Below are the band gap and effective electron mass of 10 crystals that contain yttrium. The calculations used mBJ as implemented in VASP. Structure relaxation was done separately, with PBEsol, before these runs.

```
crystal,structure,band gap (eV),electron mass (mₑ)
LuYTa2O8,P2,5.278,2.352
Y4Hf3TiO14,R-3m,4.189,2.215
LuYO3,R3c,6.621,1.998
YSc2Ga2N5,R-3m,1.933,0.520
YInO3,P3m1,3.734,0.451
Y2GaInO6,P-3m1,3.029,0.400
YScAlN3,I4mm,1.279,0.368
YScAl2N4,Cmmm,1.733,0.366
YAl2InN4,I-4,3.010,0.316
YGaN2,P3m1,2.244,0.234
```

The effective electron mass and the band gap tend to rise together: a larger effective electron mass usually comes with a larger band gap. YScAlN3 and YGaN2 go against this tendency. YScAlN3 has the larger effective electron mass (0.368 mₑ against 0.234 mₑ), yet its band gap is smaller: 1.279 eV against 2.244 eV. YSc2Ga2N5 and Y2GaInO6 also go against the tendency. With 0.520 mₑ, YSc2Ga2N5 has a larger effective electron mass than Y2GaInO6 with 0.400 mₑ. Its band gap is nevertheless smaller: 1.933 eV against 3.029 eV. Whether all of these crystals can be made is not shown by such calculations. Some exist only on paper.